Films that contain oxygen, ionisation energy, minimum direct gap and electron affinity

The data set covers 8 films that contain oxygen. For each of them the table gives the ionisation energy, minimum direct gap and electron affinity, calculated with PBE in CP2K. All structures come from an earlier relaxation with r2SCAN, and I used them as they were.

| crystal | crystal structure | film | ionisation energy (eV) | minimum direct gap (eV) | electron affinity (eV) |
|---|---|---|---|---|---|
| Au2O3(010) | Fdd2 | 6.4 Å | 6.58 | 0.228 | 6.371 |
| SnO2(0001) | P3_221 | 12.5 Å | 7.15 | 1.672 | 5.501 |
| Sr2MgWO6(100) | I4/m | 8.3 Å | 5.41 | 1.882 | 3.530 |
| ZrO2(010) | P2_1/c | 10.4 Å | 3.61 | 2.084 | 1.531 |
| Al2O3(11-20) | R3m | 9.1 Å | 6.57 | 3.567 | 3.148 |
| HfO2(001) | Pnma | 6.5 Å | 7.04 | 4.210 | 3.033 |
| Al2Si2O7(001) | C2/c | 13.2 Å | 6.53 | 4.700 | 1.835 |
| HfSiO4(100) | P-42_1m | 4.5 Å | 8.11 | 5.361 | 2.938 |

The electron affinity ranges from 1.531 eV for ZrO2(010) up to 6.371 eV for Au2O3(010). The electron affinity and the minimum direct gap tend to run against each other: where the electron affinity is larger, the minimum direct gap is mostly smaller. Against this tendency, the minimum direct gap of HfO2(001) (4.210 eV) is larger than that of ZrO2(010) (2.084 eV), although HfO2(001) has a larger electron affinity (3.033 eV against 1.531 eV).